For 9 crystals of space group P6_222, the table gives the minimum direct gaps as calculated with HSE06@PBE. The calculations were run in GPAW. These values were computed on structures that had already been relaxed with PBEsol. Unlike the other columns, the mean atomic mass was not calculated but taken from the formula.

| crystal | minimum direct gap (eV) | mean atomic mass (u) |
|---|---|---|
| CO2 | 8.78 | 14.67 |
| BeF2 | 10.44 | 15.67 |
| SiO2 | 7.65 | 20.03 |
| CaSO4 | 7.70 | 22.69 |
| SiS2 | 3.13 | 30.74 |
| LuPO4 | 7.19 | 44.99 |
| SnO2 | 3.75 | 50.24 |
| SnS2 | 1.87 | 60.94 |
| SiSe2 | 1.85 | 62.01 |

The mean atomic mass and the minimum direct gap mostly move in opposite directions here: when the mean atomic mass is higher, the minimum direct gap tends to be smaller. BeF2 and CO2 go against this. The mean atomic mass of BeF2 is higher (15.67 u against 14.67 u), but its minimum direct gap is larger than that of CO2 (10.44 eV against 8.78 eV).